### Calculated Young's modulus, volume per atom and formation energy of crystals that contain cadmium

This table gives the Young's modulus, volume per atom and formation energy of 7 crystals that contain cadmium. The figures were calculated, using PET-MAD-S 1.6 within UPET. The column of mean atomic masses needs no calculation, since it comes straight from the formula.

```
crystal       structure  mean atomic mass (u)  Young's modulus (GPa)  volume per atom (Å³)  formation energy (eV/atom)
SrCd4Ir            Pmma                 121.6                     51                23.749                      -0.200
Cd10Te8SeS           Pm                 112.8                     35                33.502                      -0.604
Zn2Cd4Te3Se3         Cm                 100.0                     44                29.701                      -0.667
CaCd3Si          P4/nmm                  81.1                     50                22.849                      -0.132
Cd4SeS3            P3m1                  78.1                     41                26.171                      -0.808
Mg3Zn5CdSe9        P31m                  67.9                     61                24.526                      -1.048
Zn8Cd2TeSeS8         Pm                  60.5                     71                21.835                      -0.887
```

There is a tendency, rather than a strict rule, for a larger volume per atom to accompany a lower Young's modulus. The trend does not hold for Mg3Zn5CdSe9 and CaCd3Si. Although the volume per atom of Mg3Zn5CdSe9 is larger (24.526 Å³ against 22.849 Å³), its Young's modulus of 61 GPa is higher than the 50 GPa of CaCd3Si. For the Young's modulus, the extremes are Zn8Cd2TeSeS8 (71 GPa) and Cd10Te8SeS (35 GPa), the former being the highest and the latter the lowest.